For 8 crystals of space group Cmmm, the net spin moments per atom were calculated with r2SCAN, using VASP 6.6.1. The results are collected in the table that follows. The atomic positions and cell shapes come from a prior relaxation at the PBE+U level. Mean atomic masses follow from the chemical formulas and are therefore not computed quantities.

\begin{tabular}{lrr}
\hline
crystal & net moment per atom (μB) & mean atomic mass (u) \\
\hline
K4Zn3CoF12 & 0.150 & 32.0 \\
TlCo5F12 & 0.141 & 40.4 \\
Sr2YFe4O8 & 0.060 & 41.0 \\
Y4NiAgO8 & 0.071 & 46.4 \\
FePtGe2O6 & 0.000 & 49.2 \\
LaV2PbO6 & 0.000 & 54.4 \\
FePtRu2O6 & 0.002 & 54.9 \\
La4VAgO8 & 0.001 & 60.2 \\
\hline
\end{tabular}

A close match in mean atomic mass does not guarantee a close match in net spin moment per atom. TlCo5F12 and Sr2YFe4O8 lie at 40.4 u and 41.0 u in the one, yet at 0.141 μB and 0.060 μB in the other. A higher mean atomic mass usually goes along with a smaller net spin moment per atom, although the pattern is not strict. The tendency does not hold everywhere. For FePtRu2O6, the mean atomic mass is 54.9 u, above the 49.2 u of FePtGe2O6, but the net spin moment per atom of FePtRu2O6, 0.002 μB, is larger than that of FePtGe2O6, 0.000 μB.